Calculated values only: outward shift of the neighbours, maximum gap near the Fermi level and defect formation energy of 8 point defects in crystals that contain chlorine, obtained with the unnamed plane-wave code at the rVV10 level.

<table>
<tr><th>crystal</th><th>crystal structure</th><th>defect</th><th>mean outward shift of neighbours (Å)</th><th>max. gap near the Fermi level (eV)</th><th>defect formation energy (eV)</th></tr>
<tr><td>MgCl2</td><td>CdI2 type</td><td>Mg vacancy, +1% biaxial strain in the (0001) plane, cell of 26 atoms</td><td>0.015</td><td>4.96</td><td>7.81</td></tr>
<tr><td>PaCl5</td><td>C2/c</td><td>Cl vacancy (site 1 of 3), cell of 35 atoms</td><td>0.310</td><td>2.25</td><td>0.06</td></tr>
<tr><td>ZrI2Cl2</td><td>P2/c</td><td>Cl vacancy, cell of 29 atoms</td><td>0.264</td><td>1.53</td><td>3.88</td></tr>
<tr><td>CrCl3</td><td>R-3</td><td>Cl vacancy, cell of 31 atoms</td><td>0.177</td><td>0.83</td><td>1.20</td></tr>
<tr><td>Ag2ReCl6</td><td>R-3</td><td>Ag vacancy, cell of 35 atoms</td><td>−0.108</td><td>0.54</td><td>0.48</td></tr>
<tr><td>CoCl2</td><td>C2/m</td><td>Cl vacancy, cell of 35 atoms</td><td>0.230</td><td>0.36</td><td>1.20</td></tr>
<tr><td>BiCl</td><td>C2/m</td><td>Bi vacancy (3-fold site), cell of 23 atoms</td><td>−0.298</td><td>0.34</td><td>−0.23</td></tr>
<tr><td>MoCl3</td><td>C2/m</td><td>Mo vacancy, cell of 31 atoms</td><td>0.018</td><td>0.32</td><td>−2.39</td></tr>
</table>

Broadly, where the maximum gap near the Fermi level is larger, the defect formation energy is higher too. The Cl vacancy in PaCl5 and the Cl vacancy in CoCl2 go against this: the Cl vacancy in PaCl5 has the larger maximum gap near the Fermi level (2.25 eV against 0.36 eV), yet its defect formation energy is lower, 0.06 eV against 1.20 eV. The maximum gap near the Fermi level ranges from 0.32 eV for the Mo vacancy in MoCl3 to 4.96 eV for the Mg vacancy in MgCl2.

Energies below refer to neutral defects and to atoms exchanged with the pure elements.